## Crystals that contain hafnium compared by band gaps

This table holds band gaps for 6 crystals that contain hafnium. The values come from PW91 calculations in Quantum ESPRESSO 7.5. All calculations use structures relaxed earlier with PBE+D3(BJ). The column for mean atomic mass is derived from the formula alone.

```
crystal          band gap (eV)  mean atomic mass (u)
ZrHfCl8 (P2)              3.59                 55.33
ZrHfBr2Cl6 (P1)           3.20                 64.22
HfSnS4 (C2/m)             0.00                 70.91
ZrHfBr4Cl4 (P2)           2.89                 73.11
ZrHfBr6Cl2 (P1)           2.85                 82.00
ZrHfBr8 (P2)              2.76                 90.89
```

- The band gap ranges from 0.00 eV for HfSnS4 to 3.59 eV for ZrHfCl8.
- As a rule, a higher mean atomic mass goes with a smaller band gap in this table.
- Compare ZrHfBr6Cl2 and HfSnS4: the mean atomic mass is 82.00 u against 70.91 u, the band gap 2.85 eV against 0.00 eV, so ZrHfBr6Cl2 combines a higher mean atomic mass with a band gap that is larger.

The band gaps here come from PW91, which usually underestimates them relative to measurement.